For 7 crystals of space group P2/m that contain rhenium, the table gives the volume per atom and lattice parameter b as calculated with PBE in VASP 6.6.1. The formula gives the mean atomic mass, so no calculation enters it. PBE usually gives volumes slightly larger than measured, and so densities slightly too low.

\begin{tabular}{lrrr}
\hline
crystal & volume per atom (Å³) & mean atomic mass (u) & b (Å) \\
\hline
TaNbRe2 & 16.33 & 162 & 4.48 \\
TaRe2Mo & 15.88 & 162 & 4.47 \\
TiTaRe2 & 15.80 & 150 & 4.38 \\
TaVRe2 & 15.29 & 151 & 4.37 \\
ReWMoO9 & 15.21 & 51 & 3.81 \\
V11ReB8 & 9.99 & 42 & 3.02 \\
VRe2As6 & 17.99 & 97 & 2.98 \\
\hline
\end{tabular}

The table shows a tendency for lattice parameter b and mean atomic mass to rise together. Compare TiTaRe2 with TaVRe2: TiTaRe2 has the larger lattice parameter b, 4.38 Å against 4.37 Å, while its mean atomic mass of 150 u is lower than the 151 u of TaVRe2.